## Density and volume per atom of crystals of space group P4_12_12

This table holds calculated values of density and volume per atom for 9 crystals of space group P4_12_12. The calculations used PET-OMAD-S and were run in UPET. Unlike the other columns, the mean atomic mass comes from the formula and not from the calculations.

```
crystal  density (g/cm³)  volume per atom (Å³)  mean atomic mass (u)
SiO2                2.24                 14.85                  20.0
LiAlO2              2.61                 10.48                  16.5
GeF2                3.74                 16.38                  36.9
GeO2                3.91                 14.82                  34.9
SiSe2               4.09                 25.18                  62.0
SnF2                4.95                 17.53                  52.2
TeO2                6.09                 14.51                  53.2
BaPt2S3             7.39                 23.36                 103.9
PbF2                7.58                 17.90                  81.7
```

The density and the mean atomic mass tend to move together. Where the density is higher, the mean atomic mass is mostly higher too. LiAlO2 and SiO2 go against this tendency. LiAlO2 has the higher density (2.61 g/cm³ against 2.24 g/cm³), yet its mean atomic mass, 16.5 u, is lower than that of SiO2, 20.0 u. SiO2 is less dense than LiAlO2 although its atoms are heavier. The reason is that they take up more room: 14.85 Å³ per atom against 10.48 Å³. The series GeF2 3.74 g/cm³, SnF2 4.95 g/cm³, PbF2 7.58 g/cm³ replaces one element by the next heavier one in its group. The density grows each time. Crystals that contain oxygen (4 in the table) reach a mean density of 3.71 g/cm³, compared with 5.55 g/cm³ for the rest.